**Crystals of three elements: degrees of spin polarisation near the Fermi level**

The table below lists the degrees of spin polarisation near the Fermi level of 8 crystals of three elements, calculated with BLYP in VASP 6.6.1. All calculations start from geometries relaxed with PBE. The mean atomic mass is not a product of the calculations. It is fixed by the chemical formula.

\begin{tabular}{lrr}
\hline
crystal & degree of spin polarisation (\%) & mean atomic mass (u) \\
\hline
CsMn2B2 (I4/mmm) & 15 & 52.9 \\
CsMn2Bi2 (I4/mmm) & 16 & 132.1 \\
NbMoO4 (I-4m2) & 36 & 42.1 \\
CuHg2Ru (P4/mmm) & 46 & 141.4 \\
TiNbO4 (I-4m2) & 71 & 34.1 \\
MnPtSb (half-Heusler) & 82 & 123.9 \\
NbVO4 (I-4m2) & 88 & 34.6 \\
VHI (P6\_3/mmc) & 100 & 59.6 \\
\hline
\end{tabular}

The degree of spin polarisation near the Fermi level and the mean atomic mass do not appear to be related in any clear way here. The mean degree of spin polarisation near the Fermi level is 38 % among the 3 crystals that contain manganese and 68 % among those that do not. The degree of spin polarisation near the Fermi level ranges from 15 % for CsMn2B2 to 100 % for VHI.